Point defects in crystals that contain magnesium: outward shift of the neighbours and defect formation energy

The following table gathers calculated outward shift of the neighbours and defect formation energy for 10 point defects in crystals that contain magnesium. The calculations were performed in UPET at the PET-OMat-S level.

| crystal | crystal structure | defect | mean outward shift of neighbours (Å) | defect formation energy (eV) |
|---|---|---|---|---|
| PrMg2 | cubic Laves | Mg-on-Pr antisite, cell of 24 atoms | -0.011 | 0.0 |
| Mg2AlIn | P2/m | Al-on-Mg antisite (next to 4 Al, 2 In and 6 Mg), cell of 32 atoms | -0.035 | 0.2 |
| MgAl3B8 | P6/mmm | Al vacancy (site 2 of 2), cell of 47 atoms | -0.006 | 0.2 |
| La2MgZn3Al4 | P-4m2 | Mg-on-Al antisite (site 2 of 3), cell of 30 atoms | 0.064 | 0.5 |
| MgAuSb | I-4m2 | Au vacancy, −2% biaxial strain in the (001) plane, cell of 23 atoms | -0.136 | 0.8 |
| LiMgH3 | R3c | Mg-on-Li antisite, cell of 70 atoms | -0.028 | 0.8 |
| MgZnCdO3 | P3m1 | Cd-on-Zn antisite, cell of 24 atoms | 0.096 | 1.0 |
| MgTaNbO6 | P4_2nm | Nb-on-Ta antisite, cell of 36 atoms | 0.018 | 1.1 |
| Mg6AgAu | P4/mmm | Au vacancy, cell of 31 atoms | 0.059 | 2.2 |
| LaMgGa | P-62m | La vacancy, cell of 26 atoms | -0.020 | 2.7 |

Within this table, the defect formation energy and the outward shift of the neighbours show no clear relation to one another. The extremes of defect formation energy are found in the La vacancy in LaMgGa (2.7 eV) and the Mg-on-Pr antisite in PrMg2 (0.0 eV). All defects considered are neutral. Their energies are taken with respect to exchange of atoms with the pure elements.